What follows is a table of 12 crystals that contain indium. The volume per atom and density in it were calculated at the PET-OMat-S level with UPET. Keep in mind that the mean atomic mass comes from the formula, not from the calculations.

| crystal | mean atomic mass (u) | volume per atom (Å³) | density (g/cm³) |
|---|---|---|---|
| InBN2 (R3m) | 38.4 | 10.762 | 5.93 |
| In2Ge2O7 (C2/m) | 44.3 | 13.488 | 5.45 |
| Sc4In3N7 (Cm) | 44.5 | 12.185 | 6.06 |
| LiHf2InO6 (Pmm2) | 57.5 | 14.537 | 6.56 |
| GaInAsN (I2_12_12_1) | 68.4 | 19.187 | 5.92 |
| Li2GdIn (Heusler) | 71.5 | 20.697 | 5.74 |
| Cs2InAuCl6 (Pmn2_1) | 79.0 | 33.592 | 3.91 |
| InCu2Ag (P-6m2) | 87.4 | 18.386 | 7.90 |
| Ga2InBSb4 (P3m1) | 94.0 | 28.509 | 5.48 |
| In2Co (Fddd) | 96.2 | 18.661 | 8.56 |
| La2Ga5In5Pt (I-4m2) | 107.4 | 24.482 | 7.28 |
| In4NiAg6Au (Cm) | 113.5 | 18.770 | 10.04 |

As a rough rule, crystals with a higher mean atomic mass here also tend to have a larger volume per atom, though not in every case. For In4NiAg6Au and Cs2InAuCl6, the mean atomic mass is 113.5 u and 79.0 u, and the volume per atom is 18.770 Å³ and 33.592 Å³. Here the crystal with the higher mean atomic mass has the smaller volume per atom, against the tendency. Splitting the table helps here: 3 crystals contain nitrogen, with a mean volume per atom of 14.045 Å³, while the others average 21.236 Å³.